The maximum atomic spin moment and Fermi velocity shown for these 8 crystals that contain manganese come from MS2 calculations run in GPAW 26.7.0.

| crystal | structure | max. spin moment of an atom (μB) | mean Fermi velocity (×10⁵ m/s) |
|---|---|---|---|
| MnPd | CsCl type | 3.957 | 6.79 |
| MnHg | CsCl type | 3.905 | 7.27 |
| Mn3Al | Fm-3m | 1.784 | 2.70 |
| Mn3Ge | Cu3Au type | 1.976 | 1.84 |
| MnZn | CsCl type | 2.779 | 3.52 |
| Mn2TeSe | P4/mmm | 4.327 | 5.33 |
| MnNi3 | Cu3Au type | 3.336 | 3.92 |
| MnAu2Sn | Heusler | 3.985 | 9.05 |

At 9.05 ×10⁵ m/s, the Fermi velocity of MnAu2Sn is the highest in the table. That of Mn3Ge, at 1.84 ×10⁵ m/s, is the lowest. In most cases, a crystal with a higher Fermi velocity also has a larger maximum atomic spin moment. MnHg runs against this: its Fermi velocity is higher than that of Mn2TeSe (7.27 ×10⁵ m/s against 5.33 ×10⁵ m/s), yet its maximum atomic spin moment is smaller (3.905 μB against 4.327 μB).